For 12 crystals that contain magnesium, effective hole mass, density and volume per atom were calculated with PBEsol, using GPAW 26.7.0. The mean atomic mass is not a calculated result. It follows from the formula.

\begin{tabular}{lrrrrr}
\hline
crystal & structure & hole mass (mₑ) & density (g/cm³) & mean atomic mass (u) & volume per atom (Å³) \\
\hline
RbMgInP2 & P-4m2 & 0.72 & 3.164 & 57.31 & 30.07 \\
CaMg3Te8 & R-3 & 0.49 & 5.243 & 94.48 & 29.92 \\
Mg2Zn2SeS3 & P3m1 & 0.60 & 3.397 & 44.32 & 21.66 \\
MgZnTe2 & P-4m2 & 0.28 & 4.696 & 86.22 & 30.49 \\
MgZnO2 & P4/mmm & 0.74 & 5.287 & 30.42 & 9.55 \\
Mg4Ta2S9 & P-3c1 & 0.55 & 4.199 & 49.84 & 19.71 \\
Mg2Zn4Te3Se3 & P3m1 & 0.28 & 4.859 & 77.49 & 26.48 \\
MgZn2Al3Sb3Te3 & Cm & 0.20 & 4.644 & 82.01 & 29.32 \\
Mg2TiO4 & P-3m1 & 2.51 & 3.354 & 22.92 & 11.35 \\
CaMgCdSb2 & P3m1 & 0.17 & 5.052 & 84.06 & 27.63 \\
MgPbS2 & R-3m & 0.32 & 5.716 & 73.91 & 21.47 \\
LiMgAs & half-Heusler & 0.28 & 3.012 & 35.39 & 19.51 \\
\hline
\end{tabular}

Where the mean atomic mass is higher, the effective hole mass is usually smaller. RbMgInP2 does not fit this trend. Its mean atomic mass is higher than that of LiMgAs (57.31 u against 35.39 u), yet its effective hole mass is larger (0.72 mₑ against 0.28 mₑ).

A further exception: CaMg3Te8 has a higher mean atomic mass than Mg2Zn4Te3Se3, 94.48 u against 77.49 u, but its effective hole mass is larger, 0.49 mₑ against 0.28 mₑ. The largest effective hole mass belongs to Mg2TiO4 (2.51 mₑ), the smallest to CaMgCdSb2 (0.17 mₑ).